# Computed mean nearest-neighbour distance and Young's modulus across crystals of space group Pmm2

For 7 crystals of space group Pmm2, I calculated mean nearest-neighbour distance and Young's modulus with PBEsol in the unnamed plane-wave code, and the table collects them.

| crystal | mean nearest-neighbour distance (Å) | Young's modulus (GPa) |
|---|---|---|
| TaWCN | 2.2000 | 662.02 |
| Ta2SiGe | 2.6706 | 151.12 |
| InCuAg2 | 2.8013 | 73.89 |
| Ta2NbVN4 | 2.1577 | 595.13 |
| TaWMo2As4 | 2.5448 | 285.77 |
| AlIn3SbAsP2 | 2.5210 | 76.25 |
| Nb5VCoRh | 2.5498 | 239.21 |

For Ta2NbVN4 the mean nearest-neighbour distance is 2.1577 Å, the smallest in the set, whereas InCuAg2 reaches 2.8013 Å, the largest. Crystals with a higher Young's modulus mostly have a smaller mean nearest-neighbour distance, though not in every case. An exception shows up with Nb5VCoRh, whose Young's modulus of 239.21 GPa is higher than that of AlIn3SbAsP2 (76.25 GPa). Its mean nearest-neighbour distance, 2.5498 Å, is nonetheless larger than the 2.5210 Å of AlIn3SbAsP2.